I've put the density and mean nearest-neighbour distance of 14 crystals that contain oxygen into the table below. The figures come from PBEsol calculations run in GPAW. Just to be clear, the mean atomic masses are not computed results but are simply derived from the formulae.

```
crystal,mean atomic mass (u),density (g/cm³),mean nearest-neighbour distance (Å)
SrCaPb2O6 (P4/mmm),63.8,7.1,2.274
SrHfO3 (I4/mcm),62.8,7.7,2.178
Ba3TiSn2O9 (P4/mmm),56.1,6.9,2.185
Hf2NbGeO8 (Amm2),54.2,8.3,2.009
ZnSnO3 (R-3),46.4,6.8,2.031
Ti4Pb2O9F2 (C2/m),46.3,6.2,1.985
ScInO3 (C2/m),41.6,5.5,2.048
TiGe2SnO6 (Fm-3m),40.8,5.6,2.098
Sr2MgMoO6 (Fm-3m),39.1,5.3,2.094
MgSnO3 (cubic perovskite),38.2,5.0,2.155
CaZnO2 (I4_1/amd),34.4,4.9,2.074
ZrTiO4 (P2_1/m),33.8,5.3,1.978
Sc2Ge2O7 (C2/m),31.6,4.2,1.822
VAlO4 (P-42_1m),23.7,4.1,1.802
```

If you compare two crystals, the one with the higher mean atomic mass usually has the higher density as well. The trend breaks down for SrCaPb2O6 and Hf2NbGeO8. Although SrCaPb2O6 has the higher mean atomic mass of the two (63.8 u and 54.2 u), its density is lower than that of Hf2NbGeO8 (7.1 g/cm³ and 8.3 g/cm³).

Although the atoms of SrCaPb2O6 are heavier than those of Hf2NbGeO8, it is still less dense, because its volume per atom is larger: 14.86 Å³ compared with 10.81 Å³. The density ranges from 4.1 g/cm³ for VAlO4 up to 8.3 g/cm³ for Hf2NbGeO8.